# Density of states near the Fermi level, Fermi velocity and maximum atomic spin moment: results for crystals of space group R-3m

Here are the calculated density of states near the Fermi level, Fermi velocity and maximum atomic spin moment of 8 crystals of space group R-3m. Method: PBEsol, run in Quantum ESPRESSO.

| crystal | DOS within 0.2 eV of the Fermi level (states/eV per atom) | mean Fermi velocity (×10⁵ m/s) | max. spin moment of an atom (μB) |
|---|---|---|---|
| NbCrN2 | 0.51 | 4.883 | 1.784 |
| ZrCoN2 | 0.64 | 2.835 | 0.786 |
| CoGe | 0.82 | 3.452 | 0.187 |
| FeCu | 0.84 | 3.840 | 2.455 |
| Fe3Pt | 0.89 | 3.085 | 2.765 |
| Fe2PI | 0.96 | 2.014 | 0.976 |
| Ni3Pt | 1.58 | 2.715 | 0.766 |
| MnRu3 | 1.81 | 2.727 | 3.082 |

Across the table, the density of states near the Fermi level ranges from 0.51 states/eV per atom for NbCrN2 to 1.81 states/eV per atom for MnRu3. Crystals with a higher density of states near the Fermi level mostly have a lower Fermi velocity. Compare FeCu and ZrCoN2. FeCu has a higher density of states near the Fermi level (0.84 states/eV per atom, against 0.64 states/eV per atom for ZrCoN2), but a higher Fermi velocity (3.840 ×10⁵ m/s, against 2.835 ×10⁵ m/s).